Calculated longitudinal speed of sound, formation energy and bulk modulus for crystals that contain lithium

What follows is a table of longitudinal speed of sound, formation energy and bulk modulus for 12 crystals that contain lithium, computed with PET-OMat-S in UPET.

| crystal | longitudinal speed of sound (km/s) | formation energy (eV/atom) | bulk modulus (GPa) |
|---|---|---|---|
| LiSbTe2 (Imma) | 3.50 | -0.4226 | 41.44 |
| LiMn2NiSb2 (R3m) | 4.13 | -0.0728 | 69.13 |
| LiInSe2 (I-42d) | 3.37 | -0.8852 | 30.87 |
| Li5Zr2 (R-3m) | 4.04 | 0.3552 | 26.87 |
| LiIn (CsCl type) | 3.26 | -0.3073 | 29.41 |
| SrLiGaP2 (I-4m2) | 4.85 | -0.7819 | 53.15 |
| LiFe3Co3Si4 (R3m) | 6.89 | -0.3828 | 177.11 |
| Li12MoTeN8 (P-4m2) | 7.37 | -0.5977 | 78.16 |
| LiInS2 (R3m) | 3.99 | -0.8726 | 32.06 |
| Li2VSe2 (P-4m2) | 3.57 | -0.8367 | 29.35 |
| Li6ZnGa2 (C2/m) | 3.87 | -0.1877 | 26.23 |
| Li2TiAl (Heusler) | 6.50 | 0.0675 | 52.53 |

Crystals with a higher longitudinal speed of sound mostly have a higher bulk modulus as well, though not in every case. Against the tendency, Li5Zr2 and LiSbTe2 stand the other way round in bulk modulus: Li5Zr2 has the higher longitudinal speed of sound (4.04 km/s vs. 3.50 km/s), but a bulk modulus of 26.87 GPa, which is lower than 41.44 GPa. Of all entries, LiFe3Co3Si4 shows the highest bulk modulus, 177.11 GPa, and Li6ZnGa2 the lowest, 26.23 GPa.